Here are 12 point defects in crystals that contain fluorine with their maximum gap near the Fermi level and maximum atomic spin moment. The values come from r2SCAN calculations run in the unnamed plane-wave code.

```
crystal     crystal structure                                               defect  max. gap near the Fermi level (eV)  max. spin moment of an atom (μB)
SrCaF4                 P4/mmm                         Ca vacancy, cell of 47 atoms                                 7.6                             0.177
GaF3                     R-3c                           Cd-doped, cell of 32 atoms                                 5.5                             0.196
MgZn3F8                  Immm           Zn vacancy (site 1 of 2), cell of 35 atoms                                 5.2                             0.229
Cs3RbF4                 Pm-3m  F vacancy (next to 4 Cs and 2 Rb), cell of 31 atoms                                 4.8                             0.022
Ba3CaCl4F4               I4mm          Cl vacancy (13-fold site), cell of 23 atoms                                 4.5                             0.019
ZnSnF6                    R-3                           In-doped, cell of 32 atoms                                 4.5                             0.122
CuGeF6                    P-1                         Cu vacancy, cell of 31 atoms                                 4.0                             1.204
K2MgZnF6                Fm-3m                                               25% Tl                                 3.5                             0.199
LaOF                     R-3m                    Cu interstitial, cell of 25 atoms                                 2.1                             0.219
MoBiF6                    R-3                           Pb-doped, cell of 32 atoms                                 1.9                             1.984
CaF2                 fluorite                           Ru-doped, cell of 24 atoms                                 1.9                             3.319
MnSb2F12                    –                                        25% Sn, sheet                                 1.8                             4.064
```

- There is a rough inverse trend. A larger maximum gap near the Fermi level usually comes with a smaller maximum atomic spin moment.
- Cd-doped GaF3 and the Cl vacancy in Ba3CaCl4F4 go against this. Cd-doped GaF3 has the larger maximum gap near the Fermi level of the two (5.5 eV against 4.5 eV), yet its maximum atomic spin moment is larger: 0.196 μB against 0.019 μB.
- The same thing happens with the Zn vacancy in MgZn3F8 and In-doped ZnSnF6. With 5.2 eV, the Zn vacancy in MgZn3F8 has the larger maximum gap near the Fermi level (against 4.5 eV for In-doped ZnSnF6), but its maximum atomic spin moment is larger: 0.229 μB against 0.122 μB.